For 12 point defects in crystals that contain gallium, distance to the site's neighbours and change in volume per atom were computed using LDA in VASP 6.6.1, and the results are collected below.

```
crystal	crystal structure	defect	mean distance to neighbours (Å)	change in volume (%)
GaInO3	P6_3/mmc	Si-doped, cell of 30 atoms	1.846	-2.7
AlGaSbAs	P3m1	Se-doped, −2% biaxial strain in the (0001) plane, cell of 36 atoms	2.513	0.0
GaInSbAs	P3m1	S-doped, cell of 36 atoms	2.588	0.4
GaIn2N3	P3m1	C-doped, cell of 36 atoms	2.067	0.5
AlGa3Sb2As2	P3m1	Te-doped, cell of 32 atoms	2.689	0.5
Al3Ga3P4N2	Cm	11.1% Cd	2.193	0.7
AlGa4P5	R3m	20% Si	2.409	1.6
Ga3As2P	P3m1	25% Se	2.482	2.4
GaAlN2	P3m1	12.5% Sn	2.094	3.0
ThGa2	I4_1/amd	25% In, +1.6% biaxial strain in the (001) plane	2.531	4.0
Ga4AsP3	Pmm2	12.5% Sn	2.536	4.1
Ga3AlN4	P3m1	Si-doped, cell of 32 atoms	2.221	5.3
```

Of all entries, Si-doped Ga3AlN4 has the largest change in volume per atom (5.3 %) and Si-doped GaInO3 the smallest (−2.7 %). Within this set, the distance to the site's neighbours cannot be read off from the change in volume per atom. Splitting the table, the 3 crystals that contain indium give a mean change in volume per atom of −0.6 %, and the remaining ones 2.4 %.